The table below lists the change in volume per atom, substitution energy and distance to the site's neighbours of 7 iron-doped crystals that contain sulfur, all calculated with PBEsol in VASP.

```
crystal,crystal structure,defect,change in volume (%),substitution energy (eV),mean distance to neighbours (Å)
TlNi2S2,I4/mmm,"Fe-doped, cell of 25 atoms",0.205,-0.251,2.19
Ni3Pb2S2,R-3m,"Fe-doped, cell of 28 atoms",-0.107,0.560,2.19
Zn4SeS3,P-43m,"Fe-doped, cell of 32 atoms",-0.251,1.619,2.32
Co2NiS4,spinel,"Fe-doped, cell of 28 atoms",-0.334,0.329,2.08
AgGaS2,I-42d,"Fe-doped, cell of 32 atoms",-0.494,1.446,2.25
ReTeS,F-43m,"Fe-doped, cell of 24 atoms",-1.083,0.469,2.22
BaAg2SnS4,I222,"Fe-doped, cell of 32 atoms",-3.264,0.969,2.26
```

In this set, Fe-doped Zn4SeS3 stands at the top in substitution energy, with 1.619 eV, and Fe-doped TlNi2S2 at the bottom, with −0.251 eV. Crystals with a higher substitution energy tend to have a larger distance to the site's neighbours as well, although the relation is not strict. A case that does not fit is that of Fe-doped Ni3Pb2S2 and Fe-doped ReTeS. The substitution energy is 0.560 eV for Fe-doped Ni3Pb2S2 and 0.469 eV for Fe-doped ReTeS, and the distance to the site's neighbours is 2.19 Å and 2.22 Å, so the crystal with the higher substitution energy here has the smaller distance to the site's neighbours. The mean substitution energy is 0.213 eV among the 3 crystals that contain nickel and 1.126 eV among those that do not.

Defect energies here refer to neutral defects and to atoms exchanged with the pure elements.